## Point defects in crystals that contain tellurium: maximum shift of a host atom and outward shift of the neighbours

In this section I turn to 13 point defects in crystals that contain tellurium. Their maximum shift of a host atom and outward shift of the neighbours, as listed below, come from calculations with LDA that I carried out in CP2K 2026.2.

```
crystal      crystal structure                                                                              defect  max. shift of a host atom (Å)  mean outward shift of neighbours (Å)
Mo2TeS3                   P3m1                                           S vacancy (site 3 of 3), cell of 23 atoms                            0.0                                 -0.03
Mo4Te4Se3S                  Pm                                          Se vacancy (site 3 of 3), cell of 23 atoms                            0.1                                 -0.02
SnTe2                CdI2 type                                                 Sn-on-Te antisite, cell of 27 atoms                            0.1                                 -0.06
BiSbTe2Se                  R3m                                   Sb-on-Se antisite (6-fold site), cell of 30 atoms                            0.1                                  0.02
GeBiSb3Te7                P3m1                                   Sb-on-Te antisite (site 4 of 7), cell of 36 atoms                            0.1                                 -0.08
SnTe                      R-3m      Sn-on-Te antisite, +0.75% biaxial strain in the (0001) plane, cell of 32 atoms                            0.1                                 -0.11
Sb2Te3                    R-3m                                          Te vacancy (6-fold site), cell of 34 atoms                            0.1                                 -0.09
Ge2SbAsTe5                P3m1                                                 Sb-on-As antisite, cell of 36 atoms                            0.1                                  0.11
Ge4SnTe4Se                 R3m                                   Se-on-Ge antisite (site 3 of 4), cell of 30 atoms                            0.2                                  0.13
CuAgHgSnTe4                I-4                                                        Hg vacancy, cell of 31 atoms                            0.3                                 -0.27
Mg4Te3Se                  P3m1  Mg vacancy (site 2 of 4), −1% biaxial strain in the (0001) plane, cell of 31 atoms                            0.4                                 -0.32
Ge3Sn3Te5S                  P1                           S-on-Sn antisite (next to 2 S and 4 Te), cell of 24 atoms                            0.4                                  0.09
ZnHgTeSe                   R3m                                                 Te-on-Zn antisite, cell of 28 atoms                            0.7                                  0.23
```

- The largest outward shift of the neighbours in the table belongs to the Te-on-Zn antisite in ZnHgTeSe and the smallest to the Mg vacancy in Mg4Te3Se.
- Between maximum shift of a host atom and outward shift of the neighbours the table shows no evident connection.
- I have separated the 4 crystals that contain germanium from the rest. Their mean outward shift of the neighbours is 0.06 Å, against -0.07 Å for the others.